Crystals that contain nitrogen: calculated densities

The following table gives calculated values of densities for 7 crystals that contain nitrogen. The calculations were carried out in SIESTA at the PBE level. The column giving the mean atomic mass is determined by the formula of each crystal rather than by the calculations.

```
crystal   structure  mean atomic mass (u)  density (g/cm³)
AgS3N           R3c                    44            3.909
YAlInN3        P2_1                    45            5.140
Hf3Si3N8         Pm                    52            6.446
Nb4CN3        P-3m1                    53            8.087
ZnCd2N2      I4/mmm                    64            6.983
HfMo2N3        C2/m                    69           10.609
Ta2MoN3       P-6m2                    83           12.879
```

Of all the crystals listed, Ta2MoN3 shows the highest density (12.879 g/cm³) and AgS3N the lowest (3.909 g/cm³). A general tendency emerges from the data, in that a higher density is usually found in crystals with a higher mean atomic mass. One pair that departs from this trend is ZnCd2N2 and Nb4CN3. Although the mean atomic mass of ZnCd2N2 is higher (64 u compared with 53 u), its density of 6.983 g/cm³ is lower than the 8.087 g/cm³ found for Nb4CN3. Although its atoms are heavier, ZnCd2N2 is the less dense of the two, because they take up more room: the volume per atom is 15.14 Å³, against 10.93 Å³ for Nb4CN3. As density is the mean atomic mass divided by the volume per atom, the larger volume accounts for the result.